For each of 9 films that contain silicon, the table gives the surface energy and mean nearest-neighbour distance as calculated with MACE-MPA-0 in MACE.

| crystal | crystal structure | film | surface energy (J/m²) | mean nearest-neighbour distance (Å) |
|---|---|---|---|---|
| CaPd2Si2(100) | I4/mmm | 4.2 Å | 1.017 | 2.52 |
| RuSi(110) | CsCl type | 6.1 Å | 1.806 | 2.51 |
| LaNiSi2(001) | Cmcm | 4.1 Å | 1.214 | 2.50 |
| Pt2Si3(0001) | P6_3/mmc | 12.1 Å | 1.307 | 2.43 |
| Fe2Si(11-20) | P-3m1 | 7.8 Å | 2.080 | 2.37 |
| NiSi2(110) | fluorite | 7.6 Å | 1.164 | 2.32 |
| CoNiSiGe(010) | P2_1/m | 9.8 Å | 1.689 | 2.28 |
| MoSiC2(11-20) | P6_3mc | 4.7 Å | 2.119 | 1.87 |
| VSiC2(11-20) | P3m1 | 6.2 Å | 2.100 | 1.85 |

At 2.52 Å, the mean nearest-neighbour distance of CaPd2Si2(100) is the largest in the table. The mean nearest-neighbour distance of VSiC2(11-20), at 1.85 Å, is the smallest. There is a general tendency for a larger mean nearest-neighbour distance to be accompanied by a lower surface energy. The tendency does not hold for RuSi(110) and NiSi2(110). Here the crystal with the larger mean nearest-neighbour distance, RuSi(110) (2.51 Å against 2.32 Å), has the higher surface energy (1.806 J/m² against 1.164 J/m²). Although their mean nearest-neighbour distances are almost equal, at 2.52 Å and 2.51 Å, CaPd2Si2(100) and RuSi(110) differ clearly in surface energy: 1.017 J/m² against 1.806 J/m².